**Formation energies of crystals of space group Pm that contain silicon**

SIESTA calculations with PBEsol gave the formation energies of the 12 crystals of space group Pm that contain silicon in the table. Mean atomic masses come from the chemical formulas, not from the calculations.

| crystal | mean atomic mass (u) | formation energy (eV/atom) |
|---|---|---|
| NiPdPt6Si8 | 97.52 | -0.662 |
| FeRuSiP | 53.99 | -0.590 |
| HfTi2MoSi8 | 49.57 | -0.551 |
| NiPd2PtSi4 | 72.37 | -0.610 |
| Ni4SiGe3 | 60.09 | -0.372 |
| ZrTa2NiSi4 | 78.02 | -0.503 |
| Ti2NiPt3Si2 | 99.48 | -0.747 |
| Co2Pd3Pt2Si | 106.92 | -0.142 |
| Zr2PdPtSi4 | 74.54 | -0.775 |
| Ni2PdPtSi4 | 66.40 | -0.610 |
| SiGe3Pb4 | 134.35 | 0.343 |
| Zr4W3MoSi8 | 77.32 | -0.490 |

Here the mean atomic mass gives no clear indication of the formation energy. No crystal in the table exceeds SiGe3Pb4 in formation energy (0.343 eV/atom), and none falls below Zr2PdPtSi4 (-0.775 eV/atom).